Band gaps calculated for crystals of space group I-4

Calculations with PBEsol, run in FLEUR MaX-R8.1, gave the band gaps of 9 crystals of space group I-4, which are listed in the table. All structures used here had first been relaxed with PBE. The mean atomic mass was taken from the chemical formula and was not calculated.

```
crystal,mean atomic mass (u),band gap (eV)
MgCu2SnS4,49.79,0.213
AlCuSiSe4,62.07,1.598
BaSrZrSnO6,53.09,3.703
Si5GeC4,26.11,0.805
BaSrSnPbO6,64.69,0.444
AlGaAg2Te4,102.86,0.492
GaInHgTe4,127.93,0.532
GeSnSe4,84.54,1.334
Si9Pb,46.00,0.407
```

The band gap ranged from 0.213 eV for MgCu2SnS4 to 3.703 eV for BaSrZrSnO6, so these two crystals had the smallest and the largest band gap in the set. The band gap did not follow the mean atomic mass in any clear way across these crystals.

We did not determine whether every crystal in the list can be made. Some of them exist only on paper, and calculations of this kind do not decide the question.